The table lists Debye temperature and minimum optical phonon frequency for 20 crystals of three elements, calculated with PET-OMAD-S in UPET 0.3.1.

| crystal | elastic Debye temperature (K) | min. optical phonon at Γ (cm⁻¹) |
|---|---|---|
| Ti2Al3C4 (P6_3/mmc) | 901.1 | 88.0 |
| Nb3B2C (Amm2) | 597.2 | 91.6 |
| MgSnO3 (R-3) | 544.9 | 148.4 |
| SrZn2N2 (P-3m1) | 507.6 | 130.9 |
| Hf3InN4 (Pm-3m) | 468.6 | 137.6 |
| Zr3WSi2 (Fmm2) | 414.3 | 106.6 |
| Al5B2As7 (R3m) | 391.6 | 38.0 |
| KNbS2 (P6_3/mmc) | 382.5 | 51.7 |
| YTaO4 (I4_1/amd) | 350.9 | 75.3 |
| SiSn3S8 (R-3m) | 315.4 | 64.5 |
| SrRh2P2 (I4/mmm) | 299.9 | 93.4 |
| YSc3Sb4 (R-3m) | 282.6 | 71.4 |
| ZnCd2S3 (Imm2) | 253.8 | 52.9 |
| In4SeS5 (C2) | 252.6 | 56.0 |
| Zn5Te2Se3 (R3m) | 240.0 | 29.7 |
| InCuAg2 (P-6m2) | 237.6 | 66.4 |
| CdSn3Se4 (R-3m) | 201.0 | 47.5 |
| ZnHg2Te3 (I-4m2) | 150.0 | 19.3 |
| CaMgTe2 (P3m1) | 117.9 | 26.5 |
| La3SiI5 (P-1) | 99.0 | 14.9 |

Minimum optical phonon frequency ranges from 14.9 cm⁻¹ for La3SiI5 to 148.4 cm⁻¹ for MgSnO3. The minimum optical phonon frequency is mostly higher where the Debye temperature is higher. Against this tendency, the Debye temperature of Al5B2As7 exceeds that of InCuAg2 (391.6 K against 237.6 K), while its minimum optical phonon frequency is lower: 38.0 cm⁻¹ against 66.4 cm⁻¹. The tendency also fails for Ti2Al3C4 and Hf3InN4. Although the Debye temperature of Ti2Al3C4 is higher (901.1 K against 468.6 K), its minimum optical phonon frequency is lower (88.0 cm⁻¹ against 137.6 cm⁻¹). Mean minimum optical phonon frequency: 25.2 cm⁻¹ for the 3 crystals that contain tellurium, 78.5 cm⁻¹ for the rest.